**Crystals of space group P1: volume per atom and minimum direct gap**

What follows is a table of 7 crystals of space group P1. For each, the volume per atom and minimum direct gap come from calculations with PBEsol, carried out in Quantum ESPRESSO.

```
crystal        volume per atom (Å³)  minimum direct gap (eV)
Si2GeN4                      11.140                    3.737
Ta2SbAsO8                    13.007                    2.603
Ga3In2AsN4                   14.719                    0.211
ZrTi2Si3O12                  16.304                    4.191
ZrHf2Si3O12                  16.683                    4.739
Li2ZnGeTe2Se2                25.851                    1.479
SnO2                         26.827                    2.387
```

Of all the crystals in the table, SnO2 has the largest volume per atom, at 26.827 Å³, and Si2GeN4 has the smallest, at 11.140 Å³. The minimum direct gap does not appear to follow the volume per atom in any clear way for this set of crystals. If we separate the 3 crystals that contain silicon from the rest, the mean volume per atom comes to 14.709 Å³ for that group and 20.101 Å³ for the others.

Calculations of this kind do not show whether all of these crystals can actually be made, and some of them exist only on paper.